For 8 point defects in crystals that contain silicon, the distance to the site's neighbours, change in volume per atom and density of states near the Fermi level were computed at the PBEsol level with Quantum ESPRESSO. The values are given in the table.

| crystal | crystal structure | defect | mean distance to neighbours (Å) | change in volume (%) | DOS within 0.4 eV of the Fermi level (states/eV per atom) |
|---|---|---|---|---|---|
| TiTaSi4 | P2_1/m | 12.5% Bi | 2.882 | 11.893 | 0.472 |
| NbSi2C3 | P3m1 | P-doped, cell of 24 atoms | 2.247 | 4.059 | 0.320 |
| Si2GeC | P3m1 | 12.5% B | 2.035 | 1.447 | 0.152 |
| SrAlSi | P-6m2 | In-doped, cell of 24 atoms | 2.547 | 1.181 | 0.389 |
| NiSi | Pnma | 6.25% As | 2.459 | 1.123 | 0.291 |
| Ti4Si7Ge | C2 | 4.76% Al | 2.692 | 0.797 | 0.377 |
| PtSi | Pnma | 25% Al | 2.615 | 0.545 | 0.205 |
| Si4Ge3C | R3m | 6.25% Al | 2.381 | 0.460 | 0.144 |

Of the crystals listed, TiTaSi4 with 12.5% Bi had the largest distance to the site's neighbours (2.882 Å) and Si2GeC with 12.5% B the smallest (2.035 Å). A larger distance to the site's neighbours was, as a rule, accompanied by a higher density of states near the Fermi level. Against this tendency, the distance to the site's neighbours of PtSi with 25% Al (2.615 Å) exceeded that of P-doped NbSi2C3 (2.247 Å), while the density of states near the Fermi level of PtSi with 25% Al, at 0.205 states/eV per atom, was lower than that of P-doped NbSi2C3, at 0.320 states/eV per atom. Averaged over the 3 crystals that contain carbon, the distance to the site's neighbours was 2.221 Å. The remaining crystals averaged 2.639 Å.